# Notes on band gap and net spin moment per atom of crystals of four elements

The table below lists the band gap and net spin moment per atom of 19 crystals of four elements, which I calculated with LDA+U in GPAW. The geometries come from an earlier relaxation with r2SCAN.

| crystal | structure | band gap (eV) | net moment per atom (μB) |
|---|---|---|---|
| MnH4Cl2O2 | C2/m | 3.668 | 0.556 |
| Ba3Ta2NiO9 | P-3m1 | 3.342 | 0.133 |
| Sr2NiWO6 | I4/m | 2.795 | 0.200 |
| CdCoC2O6 | R-3 | 2.320 | 0.300 |
| Sr2NiTeO6 | I4/m | 2.143 | 0.200 |
| Sr2NiMoO6 | I4/m | 2.007 | 0.200 |
| Mn2SeSO8 | Amm2 | 1.985 | 0.833 |
| Hf2NbVO8 | Cmm2 | 1.552 | 0.167 |
| HfTiV2O8 | Pm | 1.281 | 0.167 |
| MgFe4NiO8 | R3m | 1.203 | 1.571 |
| Sr2NiSeO6 | I4/m | 0.931 | 0.200 |
| TaFePb2O6 | Pmm2 | 0.873 | 0.500 |
| Hf2TiVO8 | Pmm2 | 0.867 | 0.083 |
| Ba2MnCoO6 | P-3m1 | 0.000 | 0.396 |
| Sr3HfMn2O9 | P4/mmm | 0.000 | 0.000 |
| Li2Mn3GaO8 | R-3m | 0.000 | 0.714 |
| Sr2FeBiO6 | P4/mmm | 0.000 | 0.467 |
| Ba2TaFeO6 | P4/mmm | 0.000 | 0.497 |
| FeRuBi2O6 | R3 | 0.000 | 0.515 |

I see no clear relation between band gap and net spin moment per atom in this table. The 5 crystals that contain iron have a mean band gap of 0.415 eV, the others one of 1.635 eV. The band gap is almost equal for Sr2NiMoO6 and Mn2SeSO8, 2.007 eV against 1.985 eV, yet the net spin moment per atom differs clearly, 0.200 μB against 0.833 μB.